Listed below are the calculated density of states near the Fermi level, work function and mean nearest-neighbour distance of 8 films that contain lead. The calculations were done with PBEsol in the unnamed code.

```
crystal           crystal structure                     film  DOS within 0.2 eV of the Fermi level (states/eV per atom)  work function (eV)  mean nearest-neighbour distance (Å)
Th5Sn2Pb3(11-20)                  –   9 Å, Sn at the surface                                                       0.84                3.33                                3.276
YbPbTe2(001)                      –  12 Å, Pb at the surface                                                       2.16                3.72                                3.075
ZrHf2MoPb2(001)                Immm                   22.7 Å                                                       0.54                4.10                                2.916
Hf2Ge3Pb(100)                     –   8 Å, Pb at the surface                                                       0.58                4.27                                2.733
SiSn2Pb(010)                 P2_1/m                    8.9 Å                                                       0.36                4.51                                2.674
Ge3Pb(11-20)                   P3m1                   10.5 Å                                                       0.32                4.43                                2.574
Ga2Pd4PbSb(100)                   –   7 Å, Pb at the surface                                                       0.45                4.27                                2.533
Ti4HgPbC2(11-20)              P-6m2                    7.8 Å                                                       0.78                3.68                                2.257
```

Looking down the table, one sees that the work function mostly runs opposite to the density of states near the Fermi level: crystals with a higher density of states near the Fermi level usually have a smaller work function. A comparison of YbPbTe2(001) with Th5Sn2Pb3(11-20) runs against this tendency: YbPbTe2(001) has a higher density of states near the Fermi level (2.16 states/eV per atom against 0.84 states/eV per atom), and yet its work function, 3.72 eV, is larger than the 3.33 eV of Th5Sn2Pb3(11-20).